### Calculated net spin moments per atom of crystals that contain oxygen

I used VASP with PBEsol to calculate the net spin moments per atom of 18 crystals that contain oxygen, and the table lists the results. The column of mean atomic masses is derived from the formulas alone.

| crystal | net moment per atom (μB) | mean atomic mass (u) |
|---|---|---|
| LiFePO4 (Pnma) | 0.57 | 23 |
| LiNiO2 (I4_1/amd) | 0.00 | 24 |
| Li2CoCuO4 (I-4m2) | 0.15 | 25 |
| VAlO3 (R-3) | 0.40 | 25 |
| TiAl2GaO6 (R3) | 0.10 | 27 |
| LiNbCrO4 (P4_322) | 0.53 | 31 |
| Ti3GaO6 (R3) | 0.07 | 31 |
| VGaO3 (R3c) | 0.40 | 34 |
| KRuO4 (I4_1/a) | 0.17 | 34 |
| SrTiFe2O6 (R3) | 0.00 | 34 |
| ZnCuO2 (R-3m) | 0.25 | 40 |
| SrCo2O3 (Cmmm) | 0.51 | 42 |
| SrNiO2 (Cmcm) | 0.10 | 45 |
| ZrHfVO6 (P3m1) | 0.11 | 46 |
| Gd2TiAlO6 (P4/mmm) | 1.30 | 49 |
| BaY2FeO5 (Immm) | 0.35 | 50 |
| Sr2TiReO6 (Fm-3m) | 0.02 | 51 |
| Hf2TiRuO8 (P2) | 0.17 | 53 |

In this table, the net spin moment per atom and the mean atomic mass show no clear relation to each other. Averaged over the 3 crystals that contain aluminium, the net spin moment per atom is 0.60 μB. For the rest of the table, the mean is 0.23 μB.